### Calculated ionisation energy and minimum direct gap of films that contain silicon

We calculated the ionisation energy and minimum direct gap of 14 films that contain silicon with HSE06, using VASP 6.6.1, and the results are listed below. All structures used here were first relaxed with PBE.

| crystal | crystal structure | film | ionisation energy (eV) | minimum direct gap (eV) |
|---|---|---|---|---|
| HfSiO4(110) | F-43m | 11.7 Å | 6.372 | 1.89 |
| Si2GeN4(100) | P2_1/m | 13.5 Å | 7.513 | 2.77 |
| Si3Ge(010) | P2_1/m | 7.8 Å, H-capped | 5.270 | 2.69 |
| SiO2(001) | P4_12_12 | 10.7 Å | 9.340 | 5.40 |
| SiGe(11-20) | P-3m1 | 5.9 Å, H-capped | 5.513 | 3.00 |
| SiGeN2O(010) | Cm | 4.5 Å | 7.114 | 1.95 |
| BeSiN2(110) | I-42d | 7.2 Å | 6.947 | 3.84 |
| ZrSiN2O(010) | Cc | 5.7 Å | 7.018 | 3.71 |
| SiGe3Sn2(010) | Cm | 4.3 Å, H-capped | 5.404 | 2.70 |
| SiGe2C3(010) | Cm | 9.6 Å | 4.944 | 0.71 |
| TiSiO4(010) | Cmmm | 15.9 Å | 8.586 | 2.41 |
| SiGeO4(010) | P2_12_12 | 9.4 Å | 8.732 | 4.92 |
| SiS2(110) | I-42d | 11.4 Å | 7.514 | 3.55 |
| Si5Ge(010) | Imm2 | 11.7 Å, H-capped | 4.984 | 1.62 |

If you compare pairs of crystals, the one with the larger minimum direct gap mostly also has the higher ionisation energy. Compare BeSiN2(110) with TiSiO4(010): BeSiN2(110) has a larger minimum direct gap (3.84 eV versus 2.41 eV), and still its ionisation energy of 6.947 eV is lower than the 8.586 eV of TiSiO4(010).